This memo collects calculated band gaps for 8 crystals that contain scandium. The calculations were run with RPBE in Quantum ESPRESSO. All calculations used structures that had been relaxed beforehand with PBE. The mean atomic mass in the table is not a result of the calculations. It follows directly from the formula.

```
crystal,structure,mean atomic mass (u),band gap (eV)
ScAlBi2O6,P4/mmm,58.59,0.9
ScAlN2,C2/m,24.99,0.9
ScBiSeO2,I4mm,72.98,1.3
Sc2AlInN4,P-4m2,35.97,1.8
Sc3In2N5,C2/m,43.45,1.7
YScIn2N4,C2,52.44,0.9
ScAl5N6,R32,21.99,2.8
YScAlN3,Pmmm,33.81,0.6
```

In this table, the band gap and the mean atomic mass show no clear relation to each other. Of the crystals in the table, ScAl5N6 has the largest band gap, at 2.8 eV, and YScAlN3 has the smallest, at 0.6 eV. Not all of these crystals are known to be makeable. Some exist only on paper, and calculations of this kind do not settle the question.